The table lists density and volume per atom for 9 crystals of three elements, calculated with PET-OMAD-S in UPET. Mean atomic mass comes from the formula, not from the calculations.

```
crystal   structure  density (g/cm³)  mean atomic mass (u)  volume per atom (Å³)
Ta2Al3C4   P6_3/mmc              8.2                  54.5                  11.0
Nb2CN        I4/mmm              8.2                  53.0                  10.8
Ta3Si5C8        P-4              6.9                  48.7                  11.8
LuCuS2         P3m1              6.7                  75.7                  18.7
Cd3TeS2        P3m1              5.3                  88.2                  27.6
MgCd2S3        Immm              5.0                  57.6                  19.0
InAgS2        I-42d              5.0                  71.7                  23.9
MgTiO3         P4mm              3.3                  24.0                  12.1
TiSF2        P4/mmm              2.8                  29.5                  17.4
```

As mean atomic mass rises, volume per atom mostly rises too. Against this tendency, the mean atomic mass of Ta2Al3C4 exceeds that of TiSF2 (54.5 u against 29.5 u), while its volume per atom is smaller: 11.0 Å³ against 17.4 Å³. The tendency also fails for Nb2CN and MgTiO3. Although the mean atomic mass of Nb2CN is higher (53.0 u against 24.0 u), its volume per atom is smaller (10.8 Å³ against 12.1 Å³).